Below are 12 films that contain tin. For each, the table gives electron affinity, minimum direct gap and ionisation energy, calculated with LDA in CP2K 2026.2. Each crystal structure was first relaxed with r2SCAN, then used in these calculations.

```
crystal,crystal structure,film,electron affinity (eV),minimum direct gap (eV),ionisation energy (eV)
Ge3Sn(10-10),P-3m1,"10.8 Å, H-capped",3.745,0.29,4.03
Cu2SnTe3(100),Imm2,4.3 Å,4.440,0.32,4.76
Si3Sn(100),P2/m,"22.8 Å, H-capped",4.048,0.37,4.36
SnSeS(110),Imma,8.0 Å,5.377,0.58,5.96
GeSn5C4(11-20),R3m,3.7 Å,4.406,0.79,5.16
MgSnAs2(110),I-42d,10.8 Å,4.465,0.95,5.29
Sn2Pb3Se4S(11-20),R3m,8.5 Å,3.822,0.96,4.70
Si3GeSn2(100),Imm2,"4.1 Å, H-capped",3.507,1.26,4.77
Cs2SnBr6(111),Fm-3m,18.7 Å,5.132,1.35,6.49
ZnSnO3(0001),R-3,4.7 Å,4.702,2.51,7.17
Cs2SnCl6(111),Fm-3m,11.9 Å,4.283,2.63,6.91
SiSn(11-20),wurtzite,"4.2 Å, H-capped",2.759,3.03,5.48
```

At the top of the range is ZnSnO3(0001), with the highest ionisation energy: 7.17 eV. At the bottom is Ge3Sn(10-10), with 4.03 eV. Minimum direct gap and ionisation energy tend to move together. Where the minimum direct gap is larger, the ionisation energy is mostly higher. Not every crystal fits. Si3GeSn2(100) has a larger minimum direct gap than SnSeS(110) (1.26 eV against 0.58 eV), but a lower ionisation energy (4.77 eV against 5.96 eV). Split the table in two. The 3 crystals that contain germanium average 4.65 eV in ionisation energy, the others 5.68 eV.